# Calculated net spin moments per atom of crystals that contain chromium

The net spin moments per atom shown below were computed for 21 crystals that contain chromium using r2SCAN in VASP 6.6.1. Before these calculations, the crystal structures had been relaxed with PBE+U. The mean atomic mass listed in the table follows from the formula alone and was not computed.

\begin{tabular}{lrr}
\hline
crystal & mean atomic mass (u) & net moment per atom (μB) \\
\hline
K2CrAuF8 (Immm) & 39.93 & 0.25 \\
Y2CrNiO6 (P2\_1/c) & 38.45 & 0.40 \\
Cs3CrF6 (Fm-3m) & 56.47 & 0.30 \\
Li4TiCrO6 (C2) & 18.63 & 0.17 \\
Na2V2CrO8 (Pba2) & 25.22 & 0.15 \\
CrNiCu2O4 (P2/c) & 37.72 & 0.50 \\
Cr2ReO6 (P4\_2/mnm) & 42.91 & 0.78 \\
Zn2CrInO5 (P6\_3/mmc) & 41.95 & 0.33 \\
CsRb2CrO3 (P2\_13) & 57.69 & 0.43 \\
TaCrTlO6 (Ima2) & 59.26 & 0.00 \\
CrGaNi2O5 (P6\_3/mmc) & 35.46 & 0.00 \\
Ba3Cr4O9 (R-3) & 47.75 & 0.00 \\
CaMgCr4O8 (Pmmn) & 28.60 & 0.00 \\
Cr2S3O9 (P6\_3/m) & 24.58 & 0.00 \\
Sr3Cr2MoO9 (P6\_3/mmc) & 40.45 & 0.00 \\
NaCr11O17 (R3m) & 29.89 & 1.14 \\
Li2MgCrF7 (Ima2) & 20.29 & 0.27 \\
Cr3CdNiO8 (R-3m) & 35.01 & 0.61 \\
Li2Cr2TeO6 (C2/m) & 31.04 & 0.00 \\
CaCr2As2O10 (Fddd) & 30.26 & 0.27 \\
SrCr4Cu3O12 (Im-3) & 33.91 & 0.25 \\
\hline
\end{tabular}

Consider CrGaNi2O5 and Cr3CdNiO8: their mean atomic masses nearly coincide (35.46 u and 35.01 u), whereas the net spin moment per atom is 0.00 μB for the former and 0.61 μB for the latter. There is no evident connection here between the mean atomic mass and the net spin moment per atom.